Minimum direct gap, mean nearest-neighbour distance and ionisation energy of films with (100) faces that contain selenium

For 9 films with (100) faces that contain selenium, the minimum direct gap, mean nearest-neighbour distance and ionisation energy were calculated with PBEsol, using GPAW 26.7.0, and the results are collected in the following table.

| crystal | crystal structure | film | minimum direct gap (eV) | mean nearest-neighbour distance (Å) | ionisation energy (eV) |
|---|---|---|---|---|---|
| Pb5TeSe4(100) | C2/m | 18.9 Å | 0.440 | 2.940 | 4.48 |
| SnPb2TeSe2(100) | Immm | 4.3 Å | 0.592 | 2.829 | 4.13 |
| Sc2GeTe2Se2(100) | Imm2 | 5.6 Å | 1.093 | 2.608 | 4.72 |
| LiAgSe(100) | P2_1 | 12.3 Å | 1.360 | 2.537 | 4.94 |
| Cd3SeS2(100) | Imm2 | 8.4 Å | 1.550 | 2.488 | 5.89 |
| TeSe5(100) | C2 | 21.1 Å | 0.563 | 2.460 | 5.48 |
| Zn2CdSeS2(100) | I-4m2 | 9.9 Å | 1.712 | 2.352 | 5.77 |
| Zn2HgSeS2(100) | Imm2 | 5.9 Å | 1.642 | 2.334 | 5.73 |
| Zn5SeS4(100) | Imm2 | 5.7 Å | 2.352 | 2.282 | 5.92 |

As the mean nearest-neighbour distance increases, the ionisation energy mostly decreases. Not every pair follows this pattern. For Cd3SeS2(100) the mean nearest-neighbour distance is 2.488 Å and for Zn2HgSeS2(100) it is 2.334 Å, so Cd3SeS2(100) has the larger mean nearest-neighbour distance, yet the ionisation energy of Cd3SeS2(100), 5.89 eV, is higher than the 5.73 eV of Zn2HgSeS2(100).

Averaged over the 4 crystals that contain sulfur, the ionisation energy is 5.83 eV. For the remaining crystals the mean is 4.75 eV. The highest ionisation energy is found for Zn5SeS4(100) and the lowest for SnPb2TeSe2(100).